For 7 crystals of space group R3m that contain antimony we compute the formation energy and mean nearest-neighbour distance with PBE in GPAW. The table gives the values. The formula fixes the mean atomic mass, so this column is not a calculated result.

| crystal | formation energy (eV/atom) | mean atomic mass (u) | mean nearest-neighbour distance (Å) |
|---|---|---|---|
| B2SbN | 0.779 | 39.35 | 1.787 |
| B2SbAs | 0.233 | 54.58 | 2.132 |
| GaInSbP | -0.217 | 84.32 | 2.520 |
| Mn2CoCuSb2 | -0.017 | 79.31 | 2.525 |
| Mn2CoAuSb2 | -0.031 | 101.55 | 2.541 |
| Ga2SbAs | -0.230 | 84.03 | 2.549 |
| SrTiNi2Sb2 | -0.602 | 82.73 | 2.560 |

SrTiNi2Sb2 gives the largest mean nearest-neighbour distance, 2.560 Å. At the other end, B2SbN gives 1.787 Å. The table shows a tendency for the mean nearest-neighbour distance to decrease as the formation energy increases. A comparison of Mn2CoCuSb2 and GaInSbP runs against this tendency. Mn2CoCuSb2 has the higher formation energy of the two (-0.017 eV/atom against -0.217 eV/atom), while its mean nearest-neighbour distance (2.525 Å) is larger than that of GaInSbP (2.520 Å).